**Calculated gap between filled and empty levels and maximum atomic spin moment of point defects in crystals that contain tin**

Using VASP 6.6.1 with rSCAN, I calculated the gap between filled and empty levels and maximum atomic spin moment of 8 point defects in crystals that contain tin, and these are the values. Before these calculations, the structures were relaxed with PBEsol.

```
crystal,crystal structure,defect,gap between filled and empty levels (eV),max. spin moment of an atom (μB)
GeSnO4,Pmn2_1,"Sn vacancy, cell of 23 atoms",0.000,0.636
Mg2SiSnO6,R3,"Mg-on-Sn antisite, cell of 40 atoms",0.000,0.221
ZnSnO3,C2/m,16.7% N,0.707,0.583
SnF2,P4_12_12,"In-doped, cell of 24 atoms",0.893,0.452
Ge3SnO8,Immm,"Ge vacancy (site 2 of 2), cell of 35 atoms",0.000,0.515
Rb2SnCl6,Fm-3m,"Cl-on-Sn antisite, cell of 36 atoms",0.904,0.312
SiGe2SnO8,C2,"Sb-doped, cell of 24 atoms",0.617,0.235
Ba2TiSnO6,Amm2,"Ba vacancy, cell of 29 atoms",0.000,0.160
```

Knowing the maximum atomic spin moment of a crystal here says little about its gap between filled and empty levels.